## Calculated Fermi velocity and density for a set of crystals of space group P6_3/mmc

For 6 crystals of space group P6_3/mmc, the Fermi velocity and density listed in the table are results of calculations carried out with VASP 6.6.1 at the LAK level.

```
crystal,mean Fermi velocity (×10⁵ m/s),density (g/cm³)
Al,14.0,2.826
TaC,6.6,11.999
PdSb,6.5,7.107
NbC,6.1,6.344
AlC,5.2,2.837
VC,3.8,4.845
```

Knowing the density of a crystal in this set says little about its Fermi velocity, since the two vary without any evident pattern. In the sequence VC 4.845 g/cm³, NbC 6.344 g/cm³, TaC 11.999 g/cm³, which differs only in one element taken from successive rows of a group, the density increases monotonically. With almost matching densities of 2.826 g/cm³ and 2.837 g/cm³, Al and AlC nonetheless differ distinctly in Fermi velocity (14.0 ×10⁵ m/s versus 5.2 ×10⁵ m/s). At one end of the range of densities stands TaC with 11.999 g/cm³, at the other Al with 2.826 g/cm³.